Values of band gap, longitudinal speed of sound and formation energy for crystals that contain phosphorus

We calculated the band gap, longitudinal speed of sound and formation energy of 11 crystals that contain phosphorus with PBE, using SIESTA 5.4.2, and collected the results in this table.

\begin{tabular}{lrrrr}
\hline
crystal & structure & band gap (eV) & longitudinal speed of sound (km/s) & formation energy (eV/atom) \\
\hline
Al4PN3 & P-43m & 0.0 & 9.301 & -1.04 \\
Al6P5N & P31m & 1.5 & 8.056 & -0.70 \\
RuOsP4 & P2\_1/c & 0.7 & 7.179 & -0.58 \\
NbP & I4\_1md & 0.0 & 7.137 & -1.04 \\
GaAlP2 & P-4m2 & 1.6 & 6.733 & -0.53 \\
Mg3P2 & P-3m1 & 1.2 & 6.602 & -0.65 \\
Al4As3P & I-42m & 1.4 & 6.203 & -0.53 \\
Ga3As2P & I-4m2 & 0.5 & 5.198 & -0.37 \\
Mg3GaP & Pm-3m & 0.0 & 5.195 & -0.02 \\
GaIn2P3 & Cc & 0.8 & 4.998 & -0.28 \\
In4As3P & I-42m & 0.0 & 4.083 & -0.25 \\
\hline
\end{tabular}

- In most cases, the crystals with a higher longitudinal speed of sound show a lower formation energy.
- Compare Al6P5N with NbP. Although the longitudinal speed of sound of Al6P5N is higher (8.056 km/s against 7.137 km/s), its formation energy is higher, at −0.70 eV/atom against −1.04 eV/atom.
- The 4 crystals that contain aluminium have a mean longitudinal speed of sound of 7.573 km/s, the others one of 5.770 km/s.